### Calculated values: band gap and ionisation energy of films that contain oxygen

Below are 11 films that contain oxygen with their band gap and ionisation energy. The values come from calculations with HSEsol, run in the unnamed plane-wave code. The structures were relaxed with r2SCAN before these calculations.

| crystal | crystal structure | film | band gap (eV) | ionisation energy (eV) |
|---|---|---|---|---|
| LiNbO3(001) | C2/c | 14.7 Å | 4.10 | 7.216 |
| NaIO4(001) | I4_1/a | 8.5 Å | 4.15 | 9.601 |
| TiZnO3(0001) | R-3 | 4.6 Å | 4.53 | 6.974 |
| Cs2O(11-20) | R-3m | 4.1 Å | 1.67 | 2.588 |
| TaVO5(010) | P2_1/m | 3.7 Å | 3.42 | 8.007 |
| MgTiO3(0001) | R-3 | 4.6 Å | 5.03 | 5.993 |
| Mg3Zn2CdO6(10-10) | P31m | 14.9 Å | 3.13 | 6.863 |
| ThSiO4(110) | I4_1/amd | 10.1 Å | 5.76 | 8.104 |
| CdO(001) | P4_2/mnm | 7.2 Å | 1.76 | 6.596 |
| MgZnO2(010) | C2/m | 6.0 Å | 2.56 | 5.793 |
| MgZn4O5(100) | C2/m | 13.0 Å | 1.12 | 5.583 |

The band gap and the ionisation energy tend to go together. A larger band gap usually comes with a higher ionisation energy. This does not hold for MgTiO3(0001) and TaVO5(010). MgTiO3(0001) has the larger band gap of the two, 5.03 eV against 3.42 eV. Its ionisation energy of 5.993 eV is lower than the 8.007 eV of TaVO5(010). At 9.601 eV, the ionisation energy of NaIO4(001) is the highest here. The ionisation energy of Cs2O(11-20), 2.588 eV, is the lowest.